**The densities of states near the Fermi level of crystals that contain germanium from calculation**

We start with 17 crystals that contain germanium. Their densities of states near the Fermi level were calculated with rSCAN in GPAW 26.7.0, and the table shows the results. The structures themselves come from an earlier relaxation with r2SCAN, not from the method used for the properties. Do not mistake the mean atomic mass for a computed property, because it comes straight from the formula of each crystal.

| crystal | structure | DOS within 0.2 eV of the Fermi level (states/eV per atom) | mean atomic mass (u) |
|---|---|---|---|
| SrGeSe3 | cubic perovskite | 0.515 | 79.43 |
| Ti3WSi2Ge2 | Pm | 0.484 | 66.11 |
| SrGeS3 | cubic perovskite | 0.462 | 51.29 |
| TiGe2 | Fddd | 0.340 | 64.38 |
| HfTiSi2Ge2 | C2 | 0.325 | 71.30 |
| GePb7 | P-43m | 0.241 | 190.38 |
| PtGe | Pnma | 0.236 | 133.86 |
| PdPt3Si3Ge | Pm | 0.234 | 106.07 |
| MoSiGe | Fdd2 | 0.233 | 65.55 |
| Ge4SnC | P3m1 | 0.125 | 70.21 |
| Si2Ge2SnC | Cm | 0.119 | 55.36 |
| Ge4SnPb | P3m1 | 0.092 | 102.74 |
| WMoSi3Ge | Cm | 0.077 | 72.78 |
| Si3Ge3PbC | P3m1 | 0.070 | 65.17 |
| SiGe2Pb | P-4m2 | 0.054 | 95.14 |
| Ge2Sn | P3m1 | 0.037 | 87.99 |
| Si3Ge3Sn2 | Cm | 0.025 | 67.45 |

The density of states near the Fermi level and the mean atomic mass seem to vary independently in this set of crystals, with no clear pattern linking them. At one end of the range is SrGeSe3, whose density of states near the Fermi level is highest in the table at 0.515 states/eV per atom, and at the other end is Si3Ge3Sn2, whose density of states near the Fermi level is lowest, at 0.025 states/eV per atom.